## Crystals of space group P4_12_12: calculated density, volume per atom and lattice parameter c

Calculations with PET-MAD-S 1.6 in UPET yielded the density, volume per atom and lattice parameter c of 9 crystals of space group P4_12_12, which are listed below. The mean atomic mass is not a calculated quantity but follows directly from the chemical formula.

| crystal | mean atomic mass (u) | density (g/cm³) | volume per atom (Å³) | c (Å) |
|---|---|---|---|---|
| TiO2 | 26.6 | 1.831 | 24.144 | 8.3418 |
| SiO2 | 20.0 | 2.315 | 14.366 | 6.9315 |
| LiAlO2 | 16.5 | 2.634 | 10.389 | 6.2450 |
| NaAlO2 | 20.5 | 2.737 | 12.433 | 7.0523 |
| KAlO2 | 24.5 | 2.790 | 14.591 | 7.7119 |
| GeO2 | 34.9 | 3.938 | 14.705 | 7.1153 |
| SnF2 | 52.2 | 4.812 | 18.024 | 8.4186 |
| PbH2 | 69.7 | 6.796 | 17.041 | 8.4550 |
| PbF2 | 81.7 | 7.554 | 17.967 | 8.1034 |

The highest density in the table is that of PbF2, at 7.554 g/cm³, whereas TiO2, at 1.831 g/cm³, has the lowest. For most of the crystals, a higher density goes together with a higher mean atomic mass.

Not all crystals follow this pattern. The density is higher for LiAlO2 (2.634 g/cm³) than for TiO2 (1.831 g/cm³), whereas the mean atomic mass of LiAlO2 (16.5 u) is lower than that of TiO2 (26.6 u). That TiO2 is less dense than LiAlO2 while having heavier atoms is explained by the volume per atom, which is 24.144 Å³ for TiO2 against 10.389 Å³ for LiAlO2. Because density is the mean atomic mass over the volume per atom, the larger volume fully accounts for the result. The 6 crystals that contain oxygen have a mean density of 2.708 g/cm³, compared with 6.387 g/cm³ for the remainder. Down the group, the density increases at each step: LiAlO2 2.634 g/cm³, NaAlO2 2.737 g/cm³, KAlO2 2.790 g/cm³.